Ionisation energy and band gap for a set of films with (001) faces that contain oxygen

I run PBEsol calculations in GPAW 26.7.0 for 14 films with (001) faces that contain oxygen, and the table shows the resulting ionisation energy and band gap.

```
crystal,crystal structure,film,ionisation energy (eV),band gap (eV)
BaLaYHfO6(001),–,"9 Å, Y at the surface",4.830,3.33
KBrO4(001),I4_1/a,6.5 Å,7.576,3.30
Al2Ge2O7(001),C2/c,9.1 Å,7.970,3.27
TiGeO4(001),I4_1/a,7.7 Å,7.658,2.97
BaSrSnO4(001),–,"13 Å, Sr at the surface",4.588,2.64
MgTa2O6(001),P4_2/mnm,9.2 Å,7.595,2.59
TiO2(001),C2/m,6.3 Å,6.925,2.55
Sr2TiO4(001),I4/mmm,6.3 Å,4.066,1.93
Hf2Ti3O10(001),–,"7 Å, Hf at the surface",4.687,1.91
TaNO(001),P2_1/c,7.7 Å,6.960,1.83
MnWO4(001),P2/c,5.0 Å,5.726,1.57
ZrGeSO3(001),–,"10 Å, S at the surface",6.026,1.11
GeSnO4(001),P2_1/c,4.9 Å,7.396,1.08
AgO(001),I4_1/a,11.5 Å,5.879,0.26
```

AgO(001) has the smallest band gap, 0.26 eV, and BaLaYHfO6(001) the largest, 3.33 eV. Here the band gap and the ionisation energy seem unrelated, at least in any way the table makes clear.